### Computed bulk modulus, transverse speed of sound, minimum direct gap and elastic constant C13 for crystals of space group R3

For 11 crystals of space group R3, the table gives the bulk modulus, transverse speed of sound, minimum direct gap and elastic constant C13. The calculations used PBE as implemented in the unnamed plane-wave code.

```json
[
  {"crystal": "AlGa3O6", "bulk modulus (GPa)": 206.7, "transverse speed of sound (km/s)": 4.154, "minimum direct gap (eV)": 3.2, "C13 (GPa)": 112.48},
  {"crystal": "LuSc2AlO6", "bulk modulus (GPa)": 176.8, "transverse speed of sound (km/s)": 3.822, "minimum direct gap (eV)": 4.5, "C13 (GPa)": 108.61},
  {"crystal": "Mg2SiGeO6", "bulk modulus (GPa)": 174.8, "transverse speed of sound (km/s)": 4.921, "minimum direct gap (eV)": 4.6, "C13 (GPa)": 70.43},
  {"crystal": "HfTiAlCuO6", "bulk modulus (GPa)": 170.1, "transverse speed of sound (km/s)": 3.117, "minimum direct gap (eV)": 1.1, "C13 (GPa)": 91.83},
  {"crystal": "HfZnFe2O6", "bulk modulus (GPa)": 162.2, "transverse speed of sound (km/s)": 2.768, "minimum direct gap (eV)": 0.8, "C13 (GPa)": 102.70},
  {"crystal": "Mg2SiSnO6", "bulk modulus (GPa)": 154.8, "transverse speed of sound (km/s)": 4.341, "minimum direct gap (eV)": 3.5, "C13 (GPa)": 65.12},
  {"crystal": "LaSc2AlO6", "bulk modulus (GPa)": 153.9, "transverse speed of sound (km/s)": 3.661, "minimum direct gap (eV)": 4.3, "C13 (GPa)": 93.28},
  {"crystal": "LuScAlBiO6", "bulk modulus (GPa)": 147.3, "transverse speed of sound (km/s)": 3.029, "minimum direct gap (eV)": 2.7, "C13 (GPa)": 89.83},
  {"crystal": "ScAlBi2O6", "bulk modulus (GPa)": 139.6, "transverse speed of sound (km/s)": 2.675, "minimum direct gap (eV)": 1.9, "C13 (GPa)": 97.69},
  {"crystal": "Mg2ZrTiS6", "bulk modulus (GPa)": 72.3, "transverse speed of sound (km/s)": 3.190, "minimum direct gap (eV)": 1.4, "C13 (GPa)": 46.77},
  {"crystal": "Ag3SI", "bulk modulus (GPa)": 41.4, "transverse speed of sound (km/s)": 1.218, "minimum direct gap (eV)": 0.8, "C13 (GPa)": 31.53}
]
```

The bulk modulus ranges from 41.4 GPa for Ag3SI to 206.7 GPa for AlGa3O6. Where the elastic constant C13 is higher, the bulk modulus is usually higher too. Compare ScAlBi2O6 and Mg2SiGeO6. The elastic constant C13 is 97.69 GPa for ScAlBi2O6 and 70.43 GPa for Mg2SiGeO6. The bulk modulus of ScAlBi2O6, 139.6 GPa, is nevertheless lower than that of Mg2SiGeO6, 174.8 GPa. LuScAlBiO6 and Mg2SiSnO6 likewise depart from the trend. Of the two, LuScAlBiO6 has the higher elastic constant C13 (89.83 GPa and 65.12 GPa). The bulk modulus of LuScAlBiO6 (147.3 GPa) is nonetheless lower than that of Mg2SiSnO6 (154.8 GPa). Crystals that contain aluminium (6 of them) have a mean bulk modulus of 165.7 GPa, compared with 121.1 GPa for the others.